**Calculated distance to the site's neighbours and change in volume per atom: bismuth-doped crystals**

Calculated distance to the site's neighbours and change in volume per atom of 13 bismuth-doped crystals are given below. Method: MACE-MPA-0. Program: MACE 0.3.16.

```
crystal     crystal structure                      defect  mean distance to neighbours (Å)  change in volume (%)
SnSe                rock salt  Bi-doped, cell of 32 atoms                           3.0061                   0.7
HgTe              zinc blende  Bi-doped, cell of 32 atoms                           2.8662                   0.2
PtSn                NiAs type  Bi-doped, cell of 32 atoms                           2.8535                   0.8
RuTe2                    Pa-3  Bi-doped, cell of 24 atoms                           2.7958                   1.2
BaSrSi4                 P-3m1  Bi-doped, cell of 24 atoms                           2.7877                   3.8
Cu2ZnSnS4               I-42m  Bi-doped, cell of 32 atoms                           2.7174                   2.8
ZnS                  wurtzite  Bi-doped, cell of 36 atoms                           2.7016                   2.6
SiGe              zinc blende  Bi-doped, cell of 32 atoms                           2.6823                   2.1
GaNi3              Cu3Au type  Bi-doped, cell of 32 atoms                           2.6378                   2.7
CoNi3Si8                Pm-3m  Bi-doped, cell of 24 atoms                           2.5118                   4.7
Ti3NbCN3                  R3m  Bi-doped, cell of 32 atoms                           2.3325                   4.8
Mg3Zn2CdO6               P3m1  Bi-doped, cell of 36 atoms                           2.3322                   4.5
SiGeO4                     C2  Bi-doped, cell of 36 atoms                           2.1655                   4.2
```

- Change in volume per atom ranges from 0.2 % for Bi-doped HgTe to 4.8 % for Bi-doped Ti3NbCN3.
- The table shows a tendency toward a smaller distance to the site's neighbours in crystals with a larger change in volume per atom.
- Against the tendency: change in volume per atom 3.8 % for Bi-doped BaSrSi4 and 2.1 % for Bi-doped SiGe, distance to the site's neighbours 2.7877 Å and 2.6823 Å. The distance to the site's neighbours of Bi-doped BaSrSi4 is thus larger despite its larger change in volume per atom.